The table below lists the band gap, ionisation energy and mean nearest-neighbour distance of 13 films with (001) faces, calculated with PBEsol in VASP.

```
crystal          crystal structure                    film  band gap (eV)  ionisation energy (eV)  mean nearest-neighbour distance (Å)
Co2SbAsSe2(001)               P2_1                  11.6 Å            0.2                   4.800                                 2.33
CdAs(001)                     Pbca                   8.0 Å            0.8                   4.654                                 2.54
AlAs(001)                     Pa-3                   3.5 Å            1.8                   5.667                                 2.41
Te3Se2O10(001)                   –  9 Å, Se at the surface            2.3                   6.128                                 1.80
MgGeO3(001)                   C2/c                   5.1 Å            2.8                   6.394                                 1.79
ZnS(001)                  P4_2/mnm                   3.8 Å            3.3                   6.476                                 2.19
CaI2(001)                     Pnnm                  11.4 Å            3.4                   5.951                                 3.03
HfO2(001)                 I4_1/amd                  13.1 Å            3.5                   5.953                                 2.05
ZrO2(001)                 I4_1/amd                   5.3 Å            3.6                   5.938                                 2.07
SiO2(001)                        –   9 Å, O at the surface            3.6                   8.079                                 1.59
ZnSi2SnO6(001)                C2/c                   5.1 Å            4.0                   6.810                                 1.70
CsCl(001)                rock salt                   3.5 Å            4.5                   5.683                                 3.45
Rb2KF3(001)                      –  8 Å, Rb at the surface            4.9                   5.533                                 2.68
```

As a general tendency, a larger mean nearest-neighbour distance goes with a lower ionisation energy in this table. One exception: CaI2(001) has the larger mean nearest-neighbour distance (3.03 Å against 2.33 Å for Co2SbAsSe2(001)), yet its ionisation energy (5.951 eV) is higher than that of Co2SbAsSe2(001) (4.800 eV).

Ionisation energy ranges from 4.654 eV for CdAs(001) up to 8.079 eV for SiO2(001). Mean ionisation energy: 5.040 eV for the 3 crystals that contain arsenic, 6.295 eV for all others.